Table of band gaps for crystals of space group R-3c

This exercise uses calculated data for 11 crystals of space group R-3c. The table gives band gaps, obtained with r2SCAN in the unnamed plane-wave code. The mean atomic masses require no calculation. They are taken from the formulas.

| crystal | band gap (eV) | mean atomic mass (u) |
|---|---|---|
| Cs3Tl2Cl9 | 2.63 | 80 |
| Zr3N2 | 0.00 | 60 |
| In2O3 | 1.80 | 56 |
| Rh2O3 | 0.98 | 51 |
| InF3 | 5.13 | 43 |
| Ga2O3 | 3.55 | 37 |
| Al2O3 | 7.14 | 20 |
| MgCO3 | 5.78 | 17 |
| KH3F4 | 8.55 | 15 |
| N | 8.28 | 14 |
| AlH3 | 3.09 | 8 |

For KH3F4 the band gap is 8.55 eV, the largest value in the table. For Zr3N2 it is 0.00 eV, the smallest value. A tendency appears when we sort by the band gap. As the band gap becomes larger, the mean atomic mass mostly becomes lower. An example against the trend is Al2O3 compared with AlH3. With 7.14 eV against 3.09 eV, Al2O3 has the larger band gap. Its mean atomic mass, however, is higher: 20 u against 8 u. Look at Al2O3 7.14 eV, Ga2O3 3.55 eV, In2O3 1.80 eV. The crystals differ only in one element, which descends its group. The band gap decreases throughout.